Computed density and mean nearest-neighbour distance of crystals that contain tin

This page collects the density and mean nearest-neighbour distance of 11 crystals that contain tin, as calculated with PBE+D3(BJ) in CP2K.

```
crystal            density (g/cm³)  mean nearest-neighbour distance (Å)
Si5SnC6 (P31m)                4.13                               1.9020
SnO2 (R32)                    3.18                               1.9603
SnTeO4 (Cmmm)                 6.19                               2.1233
SrGaSnH (P3m1)                5.29                               2.1893
SnC (zinc blende)             6.64                               2.1981
GeSnPbC (P-4m2)               7.15                               2.4412
SnS2 (P4_2/nmc)               4.00                               2.4444
SnS2 (CdI2 type)              4.51                               2.5997
GeSn2Se6 (C2/m)               5.90                               2.6533
SrSnS3 (P6_3/mmc)             4.04                               2.7321
SnSe2 (Fd-3m)                 5.67                               2.7443
```

GeSnPbC has the highest density in the table, at 7.15 g/cm³, while SnO2 has the lowest density, at 3.18 g/cm³. Across these crystals, the mean nearest-neighbour distance and the density do not appear to be related in any obvious way.

SrSnS3 and SnSe2 have almost the same mean nearest-neighbour distance (2.7321 Å and 2.7443 Å), but their density differs clearly: 4.04 g/cm³ against 5.67 g/cm³. The mean density is 4.18 g/cm³ for the 3 crystals that contain sulfur and 5.52 g/cm³ for all the others.